For 14 crystals of space group Cmmm, minimum direct gap, mean nearest-neighbour distance, density and formation energy were calculated with PBE in VASP, and the table gives the results.

| crystal | minimum direct gap (eV) | mean nearest-neighbour distance (Å) | density (g/cm³) | formation energy (eV/atom) |
|---|---|---|---|---|
| Sc2GaInN4 | 0.465 | 2.210 | 5.9 | -0.806 |
| ZrSiO4 | 1.401 | 1.867 | 4.8 | -2.830 |
| Hf3TiO8 | 1.666 | 2.149 | 9.3 | -3.283 |
| MgZnSe2 | 1.771 | 2.511 | 3.9 | -0.937 |
| BaSr2Ti3O9 | 1.998 | 2.139 | 5.3 | -3.133 |
| MgZnBr4 | 2.164 | 2.600 | 4.1 | -1.175 |
| TaInO4 | 2.403 | 2.023 | 7.8 | -2.315 |
| La2ScAl3O9 | 2.426 | 2.016 | 5.7 | -3.151 |
| MgZnCl4 | 3.298 | 2.457 | 2.9 | -1.443 |
| Ca2Br2O | 3.406 | 2.615 | 3.5 | -2.248 |
| ZrHfO4 | 3.655 | 2.100 | 7.2 | -3.479 |
| BaSrHf2O6 | 3.796 | 2.236 | 7.8 | -3.392 |
| Ca3CdF8 | 5.113 | 2.385 | 3.8 | -3.493 |
| RbK3F4 | 5.774 | 2.729 | 2.8 | -2.701 |

Broadly, mean nearest-neighbour distance falls as density rises. BaSrHf2O6 and ZrSiO4 go against this tendency. The density of BaSrHf2O6 is 7.8 g/cm³ and that of ZrSiO4 is 4.8 g/cm³, but the mean nearest-neighbour distance of BaSrHf2O6, 2.236 Å, is larger than that of ZrSiO4, 1.867 Å. Mean nearest-neighbour distance ranges from 1.867 Å for ZrSiO4 to 2.729 Å for RbK3F4.